### Crystals of two elements: density of states near the Fermi level and mean nearest-neighbour distance

We list 14 crystals of two elements in the table below. Each row shows the density of states near the Fermi level and mean nearest-neighbour distance of one crystal. These values were computed with PBEsol in the unnamed code.

| crystal | structure | DOS within 0.2 eV of the Fermi level (states/eV per atom) | mean nearest-neighbour distance (Å) |
|---|---|---|---|
| NbO | Pm-3m | 0.37 | 2.0956 |
| Cu3Au | P6_3/mmc | 0.33 | 2.5664 |
| NbV3 | P4/mmm | 1.75 | 2.6393 |
| Ni3P | P6_322 | 0.40 | 2.1361 |
| Sc2O | I4_1/amd | 0.76 | 2.1807 |
| SrIr2 | cubic Laves | 1.01 | 2.8563 |
| HfZn3 | Fm-3m | 0.27 | 2.7181 |
| CrFe2 | P-3m1 | 1.00 | 2.4006 |
| ZrCu | R-3m | 1.07 | 2.8056 |
| RbO2 | I4/mmm | 1.83 | 1.7980 |
| ThSi2 | I4_1/amd | 0.72 | 2.6224 |
| Ir9Mo | P-6m2 | 1.06 | 2.6949 |
| MnSi2 | I4/mcm | 0.60 | 2.3864 |
| TaW | Cmmm | 0.72 | 2.7676 |

No clear link between the density of states near the Fermi level and the mean nearest-neighbour distance appears in this table. Among these crystals, the mean nearest-neighbour distance is largest for SrIr2 (2.8563 Å). It is smallest for RbO2 (1.7980 Å).